Here you find 11 crystals that contain oxygen with their density, band gap and minimum optical phonon frequency, each calculated with PBE in VASP.

```
crystal             density (g/cm³)  band gap (eV)  min. optical phonon at Γ (cm⁻¹)
CaTiSO2 (P4/mmm)              3.361            0.8                             −266
LiZr2BiO6 (P4/mmm)            5.834            1.8                             −232
SrZrHfSnO6 (R3m)              6.479            3.3                             −108
NaLi6BiO6 (R-3m)              4.056            1.4                              −93
RbBrO3 (R3m)                  3.571            4.0                               64
AlBi3O6 (R3)                  8.513            2.3                               71
Li2TaNbO6 (Pmm2)              5.000            1.9                               76
MgPdO2 (Pmna)                 5.451            0.9                               95
ZrSiO4 (I-4m2)                4.340            3.3                              104
ZrHfTi2O8 (I-4)               6.264            3.1                              129
VGeO4 (Cmmm)                  5.224            0.0                              148
```

This set of crystals shows no clear link between density and band gap. The table reports imaginary phonon frequencies with a minus sign. When a mode has an imaginary frequency, the structure is not stable as given.